For 8 crystals of space group P3m1 we tabulate the density of states near the Fermi level, mean nearest-neighbour distance and density. These are computed results, obtained with LDA using VASP.

```
crystal  DOS within 0.2 eV of the Fermi level (states/eV per atom)  mean nearest-neighbour distance (Å)  density (g/cm³)
GaIn2S4                                                       0.42                                2.423             4.44
NbSiC2                                                        0.27                                1.958             5.00
MoSiC2                                                        0.40                                1.905             5.48
In3AsPN                                                       0.11                                2.356             5.81
TiMoCN                                                        0.49                                2.119             7.37
VMoAs2                                                        0.61                                2.477             8.22
TaNbWP3                                                       0.35                                2.476            10.23
Ag2RhIr                                                       0.87                                2.669            14.37
```

- The mean nearest-neighbour distance ranges from 1.905 Å for MoSiC2 up to 2.669 Å for Ag2RhIr.
- As a general trend, a crystal with a larger mean nearest-neighbour distance tends to have a higher density too.
- One case running against this is GaIn2S4, whose mean nearest-neighbour distance (2.423 Å) exceeds that of MoSiC2 (1.905 Å) while its density (4.44 g/cm³) is lower than that of MoSiC2 (5.48 g/cm³).

LDA usually gives volumes slightly smaller than measured ones, and so densities that are slightly too high.